9 niobium vacancies, maximum shift of a host atom, outward shift of the neighbours, density of states near the Fermi level and defect formation energy. All values calculated with PBEsol in VASP.

| crystal | crystal structure | defect | max. shift of a host atom (Å) | mean outward shift of neighbours (Å) | DOS within 0.4 eV of the Fermi level (states/eV per atom) | defect formation energy (eV) |
|---|---|---|---|---|---|---|
| NbW3Mo3 | R3m | Nb vacancy, cell of 27 atoms | 0.035 | -0.03 | 0.6 | 4.00 |
| NbB2 | P6/mmm | Nb vacancy, cell of 23 atoms | 0.044 | -0.04 | 0.2 | 2.38 |
| TiNbC2 | R-3m | Nb vacancy, cell of 27 atoms | 0.063 | 0.05 | 0.3 | 6.69 |
| Ta2NbC3 | I4/mmm | Nb vacancy, cell of 29 atoms | 0.115 | 0.02 | 0.3 | 4.30 |
| ZrNbCN | P3m1 | Nb vacancy, cell of 35 atoms | 0.130 | 0.09 | 0.3 | 6.05 |
| Nb2CN | R-3m | Nb vacancy, cell of 27 atoms | 0.144 | 0.04 | 0.3 | 2.86 |
| NbSi2 | P6_222 | Nb vacancy, cell of 26 atoms | 0.152 | -0.06 | 0.3 | 4.11 |
| TiNb3Co8 | P-4m2 | Nb vacancy (next to 12 Co and 4 Nb), cell of 23 atoms | 0.287 | -0.04 | 1.4 | 2.43 |
| NbAlCo2 | P4/mmm | Nb vacancy, cell of 31 atoms | 0.333 | -0.11 | 0.7 | 2.37 |

- The Nb vacancy in TiNbC2 has the highest defect formation energy in the table (6.69 eV), the Nb vacancy in NbAlCo2 the lowest (2.37 eV).
- Crystals with a larger outward shift of the neighbours mostly have a higher defect formation energy as well.
- Compare the Nb vacancy in Nb2CN and the Nb vacancy in NbSi2: outward shift of the neighbours 0.04 Å against -0.06 Å, defect formation energy 2.86 eV against 4.11 eV. Here the larger outward shift of the neighbours comes with a defect formation energy that is lower.
- Crystals that contain carbon (4 of them) average 4.97 eV in defect formation energy. The remaining crystals average 3.06 eV.

The energies given are for neutral defects, with the pure elements as the source and sink of exchanged atoms.